My calculations with HSE06+D3 in VASP gave the effective electron mass, mean nearest-neighbour distance, band gap and effective hole mass of the 8 crystals that contain oxygen shown in the table.

| crystal | electron mass (mₑ) | mean nearest-neighbour distance (Å) | band gap (eV) | hole mass (mₑ) |
|---|---|---|---|---|
| PbO (Pbcm) | 0.385 | 2.2195 | 3.1 | 4.323 |
| CSO (R3m) | 1.473 | 1.2900 | 6.2 | 4.116 |
| CO2 (Cmce) | 0.706 | 1.1620 | 8.3 | 2.993 |
| TiAs2O6F2 (P-3m1) | 0.970 | 1.6863 | 4.3 | 2.026 |
| AsOF (Cc) | 0.841 | 1.7735 | 5.5 | 1.630 |
| HgO (Pnma) | 1.315 | 2.0286 | 2.6 | 1.237 |
| BaO (rock salt) | 0.491 | 2.7546 | 3.3 | 0.935 |
| BaPb3O4 (Pm) | 0.438 | 2.2535 | 2.9 | 0.931 |

When I compared the mean nearest-neighbour distance with the band gap, a larger mean nearest-neighbour distance was most of the time linked to a smaller band gap. An example that breaks the pattern is BaO compared with HgO. Its mean nearest-neighbour distance (2.7546 Å) is larger than that of HgO (2.0286 Å), and still its band gap (3.3 eV) is larger than the 2.6 eV of HgO. The mean nearest-neighbour distance ranges from 1.1620 Å for CO2 to 2.7546 Å for BaO.